### Films with (11-20) faces, calculated band gap, ionisation energy and electron affinity

For 8 films with (11-20) faces, the band gap, ionisation energy and electron affinity below were calculated with LDA using GPAW.

| crystal | crystal structure | film | band gap (eV) | ionisation energy (eV) | electron affinity (eV) |
|---|---|---|---|---|---|
| Si2Ge3Sn(11-20) | P3m1 | 8.0 Å, H-capped | 1.2 | 4.5 | 3.336 |
| GeSn(11-20) | R-3m | 8.5 Å, H-capped | 0.5 | 4.6 | 4.107 |
| Si3Ge(11-20) | P3m1 | 5.8 Å, H-capped | 2.0 | 5.3 | 3.248 |
| ZnTe(11-20) | wurtzite | 6.4 Å | 1.8 | 5.6 | 3.796 |
| Al2AsP(11-20) | P3m1 | 5.9 Å | 1.0 | 5.7 | 4.702 |
| Cd2TeSe(11-20) | P3m1 | 4.4 Å | 2.1 | 5.8 | 3.712 |
| ZnCdO2(11-20) | R3m | 6.6 Å | 0.9 | 6.0 | 5.171 |
| In2S3(11-20) | R-3 | 6.5 Å | 1.6 | 6.4 | 4.850 |

The electron affinity is largest for ZnCdO2(11-20) and smallest for Si3Ge(11-20), at 5.171 eV and 3.248 eV. Crystals with a larger electron affinity mostly have a higher ionisation energy. Against this, GeSn(11-20) has a larger electron affinity than Cd2TeSe(11-20) (4.107 eV against 3.712 eV) but a lower ionisation energy (4.6 eV against 5.8 eV). The electron affinity averages 3.564 eV among the 3 crystals that contain germanium and 4.446 eV among the others.